Listed here are 13 crystals of space group I4/mmm with their volume per atom and maximum atomic spin moment, calculated with PBE in VASP.

| crystal | volume per atom (Å³) | max. spin moment of an atom (μB) |
|---|---|---|
| YIn8Ni4 | 19.1 | 0.00 |
| EuIr2Ge2 | 18.6 | 6.49 |
| Mn7Ru8OsSn8 | 18.0 | 3.46 |
| Ba3Ni4Si16 | 17.6 | 0.00 |
| Zr4Co4Ge7 | 15.4 | 0.00 |
| Hf4Co4Ge7 | 15.1 | 0.00 |
| YAl8Fe4 | 14.6 | 1.47 |
| TmCo2Si2 | 14.6 | 1.43 |
| LuV4Al4Fe4 | 14.0 | 1.48 |
| Al2Co2Pt | 12.8 | 1.28 |
| NiCu2Ru | 12.4 | 1.13 |
| Y2CoO4 | 11.9 | 1.36 |
| V4Ni4Si5B2 | 11.5 | 0.00 |

Crystals that contain nickel (4 of them) have a mean maximum atomic spin moment of 0.28 μB, compared with 1.89 μB for the others. The maximum atomic spin moment shows no clear trend with the volume per atom. PBE usually gives volumes slightly larger than measured, and so densities slightly too low.